Calculations with PET-OMat-S+D3(BJ) in UPET have now been completed for 11 crystals of three elements, and the table presents the resulting maximum zone-centre phonon frequency without LO shift, volume per atom and minimum optical phonon frequency.

```
crystal          structure  max. phonon at Γ, no LO shift (cm⁻¹)  volume per atom (Å³)  min. optical phonon at Γ (cm⁻¹)
Ga3InSb4             P-43m                                   211                30.294                            37.06
NiICl                  R3m                                   238                23.188                           111.07
AuBiCl4               C2/m                                   241                29.151                          -142.84
Na3SbS3                R3c                                   328                21.709                            68.49
MgZnCl4               C2/m                                   356                21.589                            55.00
Y2SO2                P-3m1                                   458                16.186                           138.14
Al3Se2S                 Cm                                   469                23.553                            50.50
BiClO               P4/nmm                                   483                18.616                            72.14
SrTiO3    cubic perovskite                                   530                12.011                           -79.94
Ga3AsN4               P3m1                                   622                12.526                            35.50
HfMoO5                  Pm                                   820                13.587                          -205.68
```

The values of volume per atom are bounded by those of Ga3InSb4 and SrTiO3, at 30.294 Å³ and 12.011 Å³ respectively. Where the volume per atom is larger, the maximum zone-centre phonon frequency without LO shift is usually lower. This does not hold for Al3Se2S and Na3SbS3. The volume per atom is 23.553 Å³ for Al3Se2S and 21.709 Å³ for Na3SbS3, while the maximum zone-centre phonon frequency without LO shift is 469 cm⁻¹ and 328 cm⁻¹, so the maximum zone-centre phonon frequency without LO shift of Al3Se2S is higher. In the phonon table, negative frequencies denote imaginary modes, which indicate that the structure is not stable in this form.